This table collects calculated values of band gaps for 14 crystals that contain arsenic. The calculations used HSE06 as implemented in the unnamed plane-wave code. The structures used here come from an earlier relaxation with PBEsol. The mean atomic mass in the table comes from the chemical formula, not from the calculations.

```
crystal      structure  mean atomic mass (u)  band gap (eV)
Ga2AsN             R3m                    57          0.000
AgSnAs        P4_2/mmc                   101          0.000
Ge3As4          P6_3/m                    74          0.000
ZrAs          P6_3/mmc                    83          0.000
VAlAsN            P3m1                    42          0.000
Si3As4          P6_3/m                    55          0.000
GaIn3As2P2        Amm2                    78          0.930
AlGa3Sb2As2         Cm                    79          1.000
Ba2Zn3As2O2     I4/mmm                    73          1.038
Sr3As2            Fdd2                    83          1.438
AlIn5As2P4          Cm                    73          1.507
GaAlAs2           P3m1                    62          1.617
ScAlInAs3         Imm2                    69          1.735
Al2Ga2As3P        Amm2                    56          1.891
```

The mean atomic mass does not follow the band gap in any evident way. For the 6 crystals that contain aluminium, the mean band gap is 1.292 eV. It is 0.426 eV for all other crystals.